Maximum atomic spin moment and maximum gap near the Fermi level for a set of point defects in crystals that contain oxygen

This section reports maximum atomic spin moment and maximum gap near the Fermi level of 7 point defects in crystals that contain oxygen, computed with LDA in VASP 6.6.1. Geometry relaxation had been carried out with r2SCAN and was not repeated here.

| crystal | crystal structure | defect | max. spin moment of an atom (μB) | max. gap near the Fermi level (eV) |
|---|---|---|---|---|
| HfO2 | P2_1/c | Na-doped, cell of 24 atoms | 0.594 | 3.75 |
| SnO2 | – | In-doped, sheet, cell of 36 atoms | 0.110 | 2.64 |
| Zr2HfTiO8 | C222 | Sb-doped, cell of 36 atoms | 0.163 | 2.62 |
| ZnSiO3 | Imm2 | 16.7% N | 0.455 | 1.81 |
| NbSbO4 | Pna2_1 | 12.5% Sn | 0.376 | 1.44 |
| MoO3 | P2_1/c | P-doped, cell of 32 atoms | 0.429 | 1.31 |
| PbSb2S3O3 | Cm | Sb vacancy, cell of 26 atoms | 0.248 | 0.66 |

The maximum gap near the Fermi level ranges from 0.66 eV for the Sb vacancy in PbSb2S3O3 to 3.75 eV for Na-doped HfO2. No clear dependence of the maximum atomic spin moment on the maximum gap near the Fermi level can be read from the table.